# A computational survey of distance to the site's neighbours, substitution energy and change in volume per atom in indium-doped crystals

The table below summarises the distance to the site's neighbours, substitution energy and change in volume per atom of 7 indium-doped crystals. All values were obtained from rev-vdW-DF2 calculations performed in Quantum ESPRESSO.

| crystal | crystal structure | defect | mean distance to neighbours (Å) | substitution energy (eV) | change in volume (%) |
|---|---|---|---|---|---|
| AlCuSe2 | Amm2 | In-doped, cell of 36 atoms | 2.79 | 0.57 | 1.52 |
| ZnSiAsP | R3m | In-doped, cell of 28 atoms | 2.56 | 0.50 | 2.59 |
| WMoSe4 | P-6m2 | In-doped, cell of 24 atoms | 2.67 | 4.30 | 3.22 |
| CdH2O2 | P-3m1 | In-doped, +1% biaxial strain in the (0001) plane, cell of 30 atoms | 2.23 | -0.11 | 1.41 |
| TaW3S8 | Pmm2 | In-doped, cell of 24 atoms | 2.57 | 4.97 | 3.77 |
| TiMoTe2S2 | P-6m2 | In-doped, cell of 24 atoms | 2.64 | 3.27 | 4.37 |
| NbSnS4 | P3m1 | In-doped, cell of 24 atoms | 2.62 | 2.07 | 3.37 |

On the whole, the data show a positive tendency, with a higher substitution energy mostly found alongside a larger change in volume per atom. Comparing In-doped ZnSiAsP with In-doped AlCuSe2 illustrates a departure from the trend. With a change in volume per atom of 2.59 % against 1.52 %, In-doped ZnSiAsP might be expected to follow the pattern, yet its substitution energy of 0.50 eV is lower than the 0.57 eV found for In-doped AlCuSe2. The mean substitution energy is 3.44 eV for the 3 crystals that contain sulfur and 1.31 eV for all others.

Defect energies are given for neutral defects, taking the pure elements as the reservoirs for exchanged atoms.